## Maximum gap near the Fermi level and change in volume per atom of point defects in crystals that contain cadmium

This table gathers calculated values of maximum gap near the Fermi level and change in volume per atom for 10 point defects in crystals that contain cadmium. The calculations used LDA and were run in CP2K.

| crystal | crystal structure | defect | max. gap near the Fermi level (eV) | change in volume (%) |
|---|---|---|---|---|
| CdO | zinc blende | 25% Y | 0.87 | 3.274 |
| Mg6ZnCdO8 | P2/m | 12.5% F | 1.80 | 6.100 |
| Cr2CdS4 | spinel | 12.5% Co | 0.23 | −1.444 |
| Zn3CdTe4 | Pm | 16.7% Al | 0.87 | 1.658 |
| Zn5CdTeSe5 | Cm | 10% Cu | 0.78 | −1.124 |
| Al2CdSe4 | I-4 | Ga-doped, cell of 35 atoms | 1.99 | 0.029 |
| Cd3Te2Se | P3m1 | P-doped, cell of 36 atoms | 0.26 | −0.936 |
| Mg4CdS5 | R3m | 20% I | 1.15 | 11.133 |
| CdGeO3 | R-3 | 25% Sb | 2.01 | 7.178 |
| Y2CdS4 | spinel | In-doped, cell of 28 atoms | 0.58 | 0.081 |

The maximum gap near the Fermi level ranges from 0.23 eV for Cr2CdS4 with 12.5% Co to 2.01 eV for CdGeO3 with 25% Sb. As a general tendency, the change in volume per atom is larger in crystals whose maximum gap near the Fermi level is larger. Compare Ga-doped Al2CdSe4 and CdO with 25% Y: the maximum gap near the Fermi level is larger for Ga-doped Al2CdSe4 (1.99 eV against 0.87 eV), while the change in volume per atom of Ga-doped Al2CdSe4 is smaller (0.029 % against 3.274 %). The mean maximum gap near the Fermi level comes to 1.56 eV across the 3 crystals that contain oxygen, and to 0.84 eV across the others. A similar maximum gap near the Fermi level does not mean a similar change in volume per atom: Ga-doped Al2CdSe4 and CdGeO3 with 25% Sb have 1.99 eV and 2.01 eV, but 0.029 % and 7.178 %.